Values: formation energy, volume per atom and minimum optical phonon frequency of 15 crystals of space group R3, obtained from SevenNet-0+D3(BJ) calculations run in SevenNet.

```
crystal    formation energy (eV/atom)  volume per atom (Å³)  min. optical phonon at Γ (cm⁻¹)
LaYAlGaO6                     -3.1126                 11.10                            54.76
Y2AlGaO6                      -3.1066                 10.77                           108.88
Sc3BiO6                       -3.0583                 12.63                           115.65
NaLiTa2O6                     -2.7471                 11.37                           118.90
Mg2SiGeO6                     -2.5468                  9.37                           230.78
KLiNb2O6                      -2.4839                 12.63                            73.74
LaScBi2O6                     -2.4254                 15.40                            77.68
HfZn2SnO6                     -2.1398                 11.67                           105.14
AlGaIn2O6                     -2.0699                 11.03                           130.24
Zn2SiSnO6                     -1.8965                 10.38                           116.30
MgCdSn2O6                     -1.8889                 12.31                           114.94
Zn2GeSnO6                     -1.6390                 10.88                           111.50
Al2GaInS6                     -0.8905                 18.28                            71.73
GaIn6Sb7                      -0.0408                 34.11                            41.58
In6BSb7                        0.0848                 31.73                            37.15
```

Mg2SiGeO6 has the highest minimum optical phonon frequency in the table, 230.78 cm⁻¹, and In6BSb7 the lowest, 37.15 cm⁻¹. The volume per atom mostly falls as the minimum optical phonon frequency rises: a higher minimum optical phonon frequency tends to come with a smaller volume per atom. Compare Sc3BiO6 and LaYAlGaO6: the minimum optical phonon frequency is 115.65 cm⁻¹ against 54.76 cm⁻¹, so higher for Sc3BiO6, but the volume per atom of Sc3BiO6, 12.63 Å³, is larger than the 11.10 Å³ of LaYAlGaO6. Calculations of this kind leave open whether all these crystals can be made. Some are known only on paper.